### Progress table: minimum direct gap and effective electron mass of crystals that contain yttrium

This report covers 12 crystals that contain yttrium. For each of them I calculated the minimum direct gap and effective electron mass with TPSS in VASP 6.6.1, and the table gives the values.

```
crystal,structure,minimum direct gap (eV),electron mass (mₑ)
Y5InN6,P2/m,0.680,0.24
Y2ScInN4,Pmmm,0.692,0.20
YSc2GaN4,R-3m,1.487,0.31
KYMgN2,P-4m2,1.615,0.32
YGaN2,P-4m2,1.645,0.20
YGaN2,R-3m,1.750,0.41
YInN2,R-3m,1.759,0.17
YScGaN3,P3m1,1.842,0.35
YScInN3,P3m1,2.066,0.46
YAlN2,R-3m,2.104,0.31
YAlO3,I4/mcm,3.729,0.61
LiYO2,I4_1/amd,4.452,0.47
```

Among these results, Y5InN6 has the smallest minimum direct gap (0.680 eV) and LiYO2 the largest minimum direct gap (4.452 eV). I see a general tendency for a larger minimum direct gap to go with a larger effective electron mass. The trend fails for YInN2 and YSc2GaN4. YInN2 leads in minimum direct gap, 1.759 eV to 1.487 eV, and yet its effective electron mass of 0.17 mₑ is smaller than the 0.31 mₑ of YSc2GaN4. Among the crystals that contain indium, 4 in all, the minimum direct gap averages 1.299 eV, against 2.328 eV for the others.